**Computed gap between filled and empty levels and maximum atomic spin moment for point defects in crystals that contain selenium**

The table lists the gap between filled and empty levels and maximum atomic spin moment of 6 point defects in crystals that contain selenium, as calculated with HSEsol in the unnamed plane-wave code. Structural relaxation had been carried out separately, with rVV10, prior to these calculations.

| crystal | crystal structure | defect | gap between filled and empty levels (eV) | max. spin moment of an atom (μB) |
|---|---|---|---|---|
| WMoSe2S2 | P3m1 | Mo-on-Se antisite (next to 3 Mo), −1.5% biaxial strain in the (0001) plane, cell of 24 atoms | 0.6 | 1.9 |
| GeSe | Pnma | Rh-doped, cell of 32 atoms | 0.7 | 0.6 |
| W3MoSe8 | Imm2 | In-doped, cell of 24 atoms | 0.1 | 0.4 |
| WMoSe4 | P-6m2 | Li interstitial, cell of 25 atoms | 0.0 | 0.4 |
| Mo2Te3Se | P3m1 | Bi-doped, cell of 36 atoms | 0.0 | 0.2 |
| GeSb2Te2Se2 | – | Bi-doped, sheet, cell of 28 atoms | 0.0 | 0.1 |

In general, the gap between filled and empty levels is larger where the maximum atomic spin moment is larger. Not all crystals follow this pattern. For the Mo-on-Se antisite in WMoSe2S2, the maximum atomic spin moment is 1.9 μB and thus larger than the 0.6 μB of Rh-doped GeSe, while the gap between filled and empty levels of the Mo-on-Se antisite in WMoSe2S2 (0.6 eV) is smaller than that of Rh-doped GeSe (0.7 eV).